# Table of lattice parameter a and band gap for crystals of space group F-43m that contain oxygen

The table below lists the lattice parameter a and band gap of 13 crystals of space group F-43m that contain oxygen, all calculated with PBE in GPAW.

```
crystal     a (Å)  band gap (eV)
SiCO4       6.896          5.734
BaCaZrSnO6  8.290          3.878
SrZrTiPbO6  8.121          2.487
SrCaZrTiO6  8.058          2.448
LaTlCdMoO6  8.298          1.841
K2ZrZnO4    8.940          1.827
MgZnRh4O8   8.650          0.776
CaNbCrPbO6  7.908          0.677
BaMgCdTeO6  8.048          0.160
TaRuGePbO6  7.985          0.000
HfMnFe4O8   8.680          0.000
YFeNi4O8    8.481          0.000
SrCaTiNbO6  7.953          0.000
```

Of all the entries, K2ZrZnO4 comes out with the largest lattice parameter a (8.940 Å) and SiCO4 with the smallest lattice parameter a (6.896 Å). We see no consistent pattern between the lattice parameter a and the band gap among these entries. SrCaZrTiO6 and TaRuGePbO6 have almost the same lattice parameter a (8.058 Å and 7.985 Å), but their band gap differs clearly: 2.448 eV against 0.000 eV.